### Table of electron affinity and minimum direct gap for films with (110) faces

Using Quantum ESPRESSO and PBE+D3, we obtained the electron affinity and minimum direct gap of 9 films with (110) faces, listed in the table that follows. The crystal structures had been relaxed with PBEsol before these calculations.

```
crystal       crystal structure                    film  electron affinity (eV)  minimum direct gap (eV)
LiH(110)              rock salt                   9.9 Å                   1.293                      2.9
InAs(110)           zinc blende                   4.3 Å                   3.513                      1.6
In2AsP(110)                   –  8 Å, As at the surface                   3.761                      1.1
InP(110)                      –   8 Å, P at the surface                   3.893                      1.3
GeSn(110)           zinc blende        10.8 Å, H-capped                   3.912                      0.5
MgGeAs2(110)              I-42d                  10.6 Å                   4.269                      0.9
AgCl(110)             rock salt                   9.6 Å                   4.525                      1.0
In2PN(110)                    –   8 Å, N at the surface                   4.589                      0.4
SnSe2(110)                I-42d                  10.2 Å                   4.753                      1.1
```

SnSe2(110) has the largest electron affinity in the table, at 4.753 eV, and LiH(110) has the smallest electron affinity, at 1.293 eV. Crystals with a larger electron affinity tend to have a smaller minimum direct gap, though not necessarily without exceptions. One departure concerns SnSe2(110) and GeSn(110). With 4.753 eV, SnSe2(110) has a larger electron affinity than GeSn(110) with 3.912 eV, but its minimum direct gap is larger: 1.1 eV compared with 0.5 eV.